**Results for crystals that contain cobalt: longitudinal speed of sound, net spin moment per atom, transverse speed of sound and maximum zone-centre phonon frequency without LO shift**

Below are 9 crystals that contain cobalt. For each, the longitudinal speed of sound, net spin moment per atom, transverse speed of sound and maximum zone-centre phonon frequency without LO shift were calculated with PBEsol, using VASP.

| crystal | structure | longitudinal speed of sound (km/s) | net moment per atom (μB) | transverse speed of sound (km/s) | max. phonon at Γ, no LO shift (cm⁻¹) |
|---|---|---|---|---|---|
| Fe6CoPt | P4/mmm | 5.7 | 2.3 | 2.947 | 297.1 |
| MnCo2 | cubic Laves | 5.7 | 2.2 | 2.890 | 436.4 |
| MnCoIrSi | F-43m | 5.7 | 1.2 | 2.775 | 292.1 |
| CoRh | Cmcm | 5.8 | 1.1 | 3.059 | 310.1 |
| Co3PbN | Pm-3m | 4.8 | 0.6 | 2.505 | 478.1 |
| CoNiCu2 | Pmmm | 5.6 | 0.5 | 2.763 | 287.1 |
| CoPt7 | Fm-3m | 4.4 | 0.5 | 2.128 | 211.1 |
| TaCoW2 | F-43m | 4.8 | 0.4 | 2.391 | 200.1 |
| Co3Mo | Cu3Au type | 7.0 | 0.1 | 3.924 | 251.6 |

On the whole, the net spin moment per atom is larger where the maximum zone-centre phonon frequency without LO shift is higher. This is a tendency, not a law. Not every pair follows this. Co3PbN has a maximum zone-centre phonon frequency without LO shift of 478.1 cm⁻¹, and Fe6CoPt one of 297.1 cm⁻¹. The net spin moment per atom of Co3PbN is smaller, however, at 0.6 μB compared with 2.3 μB. The maximum zone-centre phonon frequency without LO shift reaches its maximum for Co3PbN and its minimum for TaCoW2. The two values are 478.1 cm⁻¹ and 200.1 cm⁻¹.